### Change in volume per atom and distance to the site's neighbours across a set of point defects in crystals that contain platinum

This section collects the change in volume per atom and distance to the site's neighbours of 9 point defects in crystals that contain platinum. Every value was obtained from PBEsol calculations carried out in the unnamed code.

```
crystal     crystal structure                      defect  change in volume (%)  mean distance to neighbours (Å)
CoPtSiGe               Pmc2_1  Fe-doped, cell of 32 atoms                   0.0                            2.542
Co13Pt3                 P-6m2  Fe-doped, cell of 48 atoms                  -0.8                            2.512
Rb2PtCl6                Fm-3m  Sr-doped, cell of 36 atoms                  -3.8                            3.294
Ti3PtSi4                   Pm  Ta-doped, cell of 32 atoms                   0.3                            2.642
Pt                        fcc  Ir-doped, cell of 27 atoms                  -0.3                            2.756
CoPtO2                   R-3m  Cl-doped, cell of 28 atoms                   3.8                            2.082
Pt5Rh3                 I4/mmm                      20% Zn                  -1.9                            2.717
Pt3Rh              Cu3Au type                    8.33% Pd                  -0.2                            2.745
ThLaPt4Si4               Cmmm  Al-doped, cell of 30 atoms                   0.5                            2.528
```

In these crystals, a larger distance to the site's neighbours generally goes along with a smaller change in volume per atom. The trend does not hold for every pair. For Ta-doped Ti3PtSi4 the distance to the site's neighbours is 2.642 Å, larger than the 2.512 Å of Fe-doped Co13Pt3, but the change in volume per atom of Ta-doped Ti3PtSi4 is 0.3 %, which is larger than the -0.8 % found for Fe-doped Co13Pt3. Averaged over the 3 crystals that contain cobalt, the change in volume per atom is 1.0 %, compared with -0.9 % for the others.